## Crystals that contain indium, density, mean nearest-neighbour distance and formation energy

Below are density, mean nearest-neighbour distance and formation energy for 12 crystals that contain indium. The values were computed with LDA, using CP2K.

```
crystal	structure	density (g/cm³)	mean nearest-neighbour distance (Å)	formation energy (eV/atom)
AgInTe2	P-42_1m	7.19	2.830	-0.10
Ga2In2Sb3As	Pm	5.75	2.581	-0.14
In4SbAsP2	R3m	5.38	2.577	-0.15
Ga3In5Se8	P3m1	5.55	2.561	-0.50
Ga2InBiAs2	P3m1	6.35	2.499	-0.14
InNi2	P6_3/mmc	9.82	2.473	-0.04
Ga2InAs3	P3m1	5.52	2.461	-0.26
AlGa5In2As8	Cm	5.32	2.451	-0.30
Al2In3P5	Imm2	4.03	2.411	-0.38
AlGaIn2P4	R3m	4.19	2.389	-0.35
ScInN2	P4/mmm	6.67	2.262	-1.14
LaIn2BiO6	Pmn2_1	8.21	2.176	-2.13
```

Formation energy: maximum -0.04 eV/atom (InNi2), minimum -2.13 eV/atom (LaIn2BiO6). The table shows a tendency toward a larger mean nearest-neighbour distance in crystals with a higher formation energy. Against the tendency: formation energy -0.04 eV/atom for InNi2 and -0.15 eV/atom for In4SbAsP2, mean nearest-neighbour distance 2.473 Å and 2.577 Å. The mean nearest-neighbour distance of InNi2 is thus smaller despite its higher formation energy. Likewise, Ga2InAs3 has a higher formation energy than Ga3In5Se8 (-0.26 eV/atom against -0.50 eV/atom) and still a smaller mean nearest-neighbour distance (2.461 Å against 2.561 Å). Volumes from LDA are usually slightly below measured values, which makes densities slightly too high.